**Results for films that contain potassium: ionisation energy, electron affinity and band gap**

The table lists ionisation energy, electron affinity and band gap for 11 films that contain potassium. All values were calculated with PBE in GPAW.

| crystal | crystal structure | film | ionisation energy (eV) | electron affinity (eV) | band gap (eV) |
|---|---|---|---|---|---|
| CsKH2(001) | – | 11 Å, Cs at the surface | 1.943 | 0.7 | 1.2 |
| K2Te(111) | antifluorite | 9.5 Å | 3.518 | 1.5 | 2.1 |
| KH(001) | – | 11 Å, K at the surface | 3.841 | 0.8 | 3.1 |
| KIn2AgSe2(11-20) | P-3m1 | 8.1 Å | 3.919 | 3.4 | 0.6 |
| Rb2KCrF6(110) | Fm-3m | 12.7 Å | 4.003 | 2.0 | 2.0 |
| K2HCl(11-20) | R-3m | 8.6 Å | 4.023 | 1.1 | 3.0 |
| KCl(110) | CsCl type | 10.8 Å | 5.565 | 1.3 | 4.2 |
| KI(001) | rock salt | 10.8 Å | 5.697 | 1.9 | 3.8 |
| KF(001) | rock salt | 8.1 Å | 5.990 | 0.9 | 5.1 |
| KBH4(110) | F-43m | 9.5 Å | 6.516 | 1.2 | 5.3 |
| KClO3(100) | Pnma | 6.9 Å | 6.565 | 1.0 | 5.6 |

Where the band gap is larger, the ionisation energy is mostly higher too. Compare K2Te(111) with KIn2AgSe2(11-20). The band gap is 2.1 eV for K2Te(111) and 0.6 eV for KIn2AgSe2(11-20). The ionisation energy is 3.518 eV for K2Te(111) and 3.919 eV for KIn2AgSe2(11-20), so K2Te(111) has the lower ionisation energy despite its larger band gap.